**Crystals of space group R3 that contain palladium, lattice parameter a, elastic constant C13 and bulk modulus**

The table lists lattice parameter a, elastic constant C13 and bulk modulus for 10 crystals of space group R3 that contain palladium, calculated with PET-OMat-S in UPET 0.3.1.

| crystal | a (Å) | C13 (GPa) | bulk modulus (GPa) |
|---|---|---|---|
| Co6NiPdSi8 | 6.3228 | 143.5 | 208.6 |
| Co3PdSi4 | 6.3837 | 139.8 | 199.2 |
| Co3PdSi3Ge | 6.4419 | 129.3 | 181.4 |
| Fe3PdPt3 | 7.1942 | 124.7 | 179.5 |
| Fe3PdIr3 | 7.1097 | 118.8 | 191.2 |
| Fe3Co3Pd | 6.7909 | 103.0 | 156.3 |
| Pd4SiGe3 | 7.2063 | 100.9 | 120.0 |
| Co3PdPt3 | 7.1033 | 95.5 | 171.2 |
| Co3Ni3Pd | 6.6978 | 87.9 | 172.7 |
| Pd4Se3S5 | 8.6142 | 68.5 | 85.5 |

Elastic constant C13 and bulk modulus tend to rise together: where elastic constant C13 is higher, bulk modulus is mostly higher. Compare Fe3Co3Pd and Co3Ni3Pd: elastic constant C13 103.0 GPa against 87.9 GPa, bulk modulus 156.3 GPa against 172.7 GPa. Here the higher elastic constant C13 comes with a bulk modulus that is lower. Co6NiPdSi8 has the highest elastic constant C13 in the table (143.5 GPa), Pd4Se3S5 the lowest (68.5 GPa). The mean elastic constant C13 is 128.4 GPa among the 4 crystals that contain silicon and 99.7 GPa among the others.